# Comparing band gap and net spin moment per atom across sheets that contain nickel

All of the numbers in the following table come from calculations with PBE, run in GPAW. They give the band gap and net spin moment per atom of 9 sheets that contain nickel.

```
crystal,band gap (eV),net moment per atom (μB)
TiCdNiTe4,0.000,0.0
FeNi3S4,0.000,0.1
NiBiSbTe4,0.000,0.2
FeNiS2,0.000,0.3
ZnNiPCl,0.000,0.4
NiF2,1.524,0.7
NiCl2,1.206,0.7
NiI2,0.415,0.7
MnNiP2S6,0.179,0.7
```

There is a clear trend between the net spin moment per atom and the band gap. On the whole, the crystals with a larger net spin moment per atom also show a larger band gap.